This table gives calculated ionisation energy and electron affinity of 12 single layers. The calculations were done with r2SCAN in VASP 6.6.1. Before these calculations, the structures were relaxed with PBEsol.

| crystal | ionisation energy (eV) | electron affinity (eV) |
|---|---|---|
| ScSbTe2Se | 5.17 | 4.62 |
| VCl3 | 6.45 | 5.96 |
| Hf3Se5S | 6.71 | 5.50 |
| NiPtO4 | 7.64 | 6.92 |
| Zr2HfSnO8 | 8.34 | 4.96 |
| PdPtTe2S2 | 5.15 | 3.85 |
| CdGeCl6 | 8.05 | 4.91 |
| GeBr2 | 6.59 | 3.94 |
| As4Se5S | 5.38 | 4.44 |
| AlP | 5.55 | 2.75 |
| Bi4Sb2Se9 | 5.78 | 4.85 |
| BiSbSe3 | 5.72 | 4.84 |

At 6.92 eV, the electron affinity of NiPtO4 is the largest in the table. At 2.75 eV, that of AlP is the smallest. Crystals with larger electron affinities mostly have higher ionisation energies as well.

Compare VCl3 and CdGeCl6. With 5.96 eV, the electron affinity of VCl3 is larger than the 4.91 eV of CdGeCl6, yet its ionisation energy, 6.45 eV, is lower than 8.05 eV. BiSbSe3 and GeBr2 also run against the trend. The electron affinity of BiSbSe3 is larger (4.84 eV against 3.94 eV), but the ionisation energy of BiSbSe3, 5.72 eV, is lower than the 6.59 eV found for GeBr2. Similar electron affinity does not mean similar ionisation energy: CdGeCl6 and BiSbSe3 have electron affinities of 4.91 eV and 4.84 eV, yet ionisation energies of 8.05 eV and 5.72 eV.